### Calculated shear modulus and Poisson's ratio for crystals of four elements

For 18 crystals of four elements, the shear modulus and Poisson's ratio were calculated with PBEsol using ABINIT, and the table gives the results.

| crystal | shear modulus (GPa) | Poisson's ratio |
|---|---|---|
| Sr5CaBi2N2 (I4/mmm) | 41.4 | 0.173 |
| TiTaCN (P4/mmm) | 217.0 | 0.224 |
| Y2ScAlN4 (Cmmm) | 121.3 | 0.224 |
| ScAlGa2N4 (Cmmm) | 152.5 | 0.228 |
| Ba2ZrSnO6 (P4/mmm) | 96.6 | 0.245 |
| AlGa2AsP2 (I-4m2) | 47.1 | 0.254 |
| Ba2ZrPbO6 (P4/mmm) | 82.3 | 0.255 |
| ScAlIn2N4 (Cmmm) | 117.8 | 0.256 |
| AlGaSbAs (Pmm2) | 34.5 | 0.260 |
| YScInN3 (P3m1) | 105.3 | 0.260 |
| AlGa2SbP2 (I-4m2) | 41.0 | 0.261 |
| Al2GaAs2P (Cm) | 43.0 | 0.262 |
| Al2GaAsP2 (Cm) | 45.5 | 0.263 |
| Al2Ga3InP6 (P-4m2) | 46.0 | 0.264 |
| AlGa2P2N (I-4m2) | 56.2 | 0.273 |
| ZnBeTeSe (P3m1) | 33.2 | 0.277 |
| Zn3CdSe2S2 (P3m1) | 25.9 | 0.327 |
| Zn2CdSe2S (I-4m2) | 24.2 | 0.332 |

Of all entries, Zn2CdSe2S reaches the highest Poisson's ratio (0.332) and Sr5CaBi2N2 the lowest (0.173). Where the Poisson's ratio is higher, the shear modulus is usually lower. Compare YScInN3 with Sr5CaBi2N2: the Poisson's ratio is 0.260 against 0.173, while the shear modulus is 105.3 GPa against 41.4 GPa, so YScInN3 has the higher shear modulus despite the higher Poisson's ratio. Another case runs against the trend. AlGa2P2N has a higher Poisson's ratio than AlGaSbAs, 0.273 against 0.260, but its shear modulus of 56.2 GPa is higher than the 34.5 GPa of AlGaSbAs. A mean Poisson's ratio of 0.312 holds for the 3 crystals that contain selenium. The remaining ones average 0.247. The Poisson's ratio barely differs between ScAlIn2N4 (0.256) and AlGaSbAs (0.260), while the shear modulus does: 117.8 GPa against 34.5 GPa.